Crystals that contain oxygen and their calculated elastic constant C12, maximum zone-centre phonon frequency without LO shift, elastic constant C11 and elastic constant C44

This entry collects the elastic constant C12, maximum zone-centre phonon frequency without LO shift, elastic constant C11 and elastic constant C44 of 14 crystals that contain oxygen. The values are results of BEEF-vdW calculations performed with VASP.

| crystal | structure | C12 (GPa) | max. phonon at Γ, no LO shift (cm⁻¹) | C11 (GPa) | C44 (GPa) |
|---|---|---|---|---|---|
| Ba3InO | Pm-3m | 24 | 147.0 | 46.79 | 19.0 |
| Sr2PbO4 | I4/mmm | 31 | 582.2 | 160.21 | 46.6 |
| Y2Sc2O | P4/mmm | 34 | 416.4 | 98.44 | 57.2 |
| Y3GaO | Pm-3m | 49 | 415.0 | 154.88 | 43.9 |
| Y3AlO | Pm-3m | 51 | 405.3 | 152.60 | 50.5 |
| Y3InO | Pm-3m | 52 | 372.1 | 139.14 | 47.9 |
| Y3ScO | Pm-3m | 61 | 302.0 | 76.93 | 48.5 |
| ScAuO2 | R-3m | 64 | 618.2 | 191.47 | 19.7 |
| Sr2SiO4 | I4/mmm | 82 | 582.6 | 194.67 | 71.8 |
| CaBiAsO6 | P312 | 98 | 611.8 | 206.86 | 36.5 |
| Ca2NbAlO6 | Fm-3m | 105 | 859.5 | 300.62 | 104.8 |
| YGaO3 | cubic perovskite | 109 | 714.4 | 326.71 | 95.3 |
| LuGaO3 | cubic perovskite | 112 | 726.6 | 328.92 | 91.7 |
| NbAlPb2O6 | Fm-3m | 125 | 768.0 | 250.47 | 108.0 |

A tendency is apparent: the elastic constant C12 is mostly higher in those crystals where the elastic constant C11 is higher. An exception is found in Sr2PbO4 and Y3ScO. The elastic constant C11 of Sr2PbO4 is higher (160.21 GPa against 76.93 GPa), but its elastic constant C12, at 31 GPa, is lower than that of Y3ScO, at 61 GPa.

At the upper end of the range in elastic constant C12 stands NbAlPb2O6, with 125 GPa. At the lower end stands Ba3InO, with 24 GPa. The elastic constant C12 follows no uniform trend in the series Y3AlO 51 GPa, Y3GaO 49 GPa, Y3InO 52 GPa, in which a single element is replaced by the next one down its group.

These calculations leave open whether every crystal listed can be synthesised. Several of them exist only on paper.